**The maximum atomic spin moment, substitution energy and gap between filled and empty levels of point defects in crystals that contain oxygen**

None of the values in this table are measured. The maximum atomic spin moment, substitution energy and gap between filled and empty levels of these 6 point defects in crystals that contain oxygen come from PBE calculations carried out in CP2K.

| crystal | crystal structure | defect | max. spin moment of an atom (μB) | substitution energy (eV) | gap between filled and empty levels (eV) |
|---|---|---|---|---|---|
| Al2O3 | R-3c | N-doped, cell of 40 atoms | 0.86 | 5.26 | 1.22 |
| TaNbO5 | Cm | Mo-doped, cell of 28 atoms | 0.91 | 2.97 | 0.43 |
| Al2GaInO6 | R3 | W-doped, cell of 40 atoms | 2.85 | 1.89 | 0.00 |
| LaY2ScO6 | R3 | Zr-doped, cell of 30 atoms | 0.59 | 1.61 | 0.39 |
| TiSnO4 | I-4m2 | In-doped, cell of 30 atoms | 0.15 | 1.40 | 0.00 |
| NbMnO4 | Cmmm | Hf-doped, cell of 24 atoms | 4.19 | -5.19 | 0.00 |

On the whole, gap between filled and empty levels and substitution energy move in the same direction here. Crystals with a larger gap between filled and empty levels mostly show a higher substitution energy. A counterexample is Zr-doped LaY2ScO6, which has a larger gap between filled and empty levels than W-doped Al2GaInO6 (0.39 eV against 0.00 eV) and still a substitution energy that is lower (1.61 eV against 1.89 eV).